# Crystals of space group P3m1 that contain carbon, calculated elastic constant C11 and mean nearest-neighbour distance

The table lists elastic constant C11 and mean nearest-neighbour distance for 6 crystals of space group P3m1 that contain carbon. All values were calculated with PBEsol in GPAW 26.7.0.

```
crystal    C11 (GPa)  mean nearest-neighbour distance (Å)
Si3SnC4       402.38                                 1.91
TiSiC2        345.40                                 1.93
TiMo2SiC4     308.12                                 1.97
Al2CS         221.84                                 2.04
CdSiCS        208.35                                 2.08
K2Sn2TeC       70.29                                 2.81
```

There is no exception here. The mean nearest-neighbour distance falls strictly as the elastic constant C11 rises. K2Sn2TeC and Si3SnC4 mark the two ends of the mean nearest-neighbour distance range. The value is 2.81 Å for K2Sn2TeC and 1.91 Å for Si3SnC4.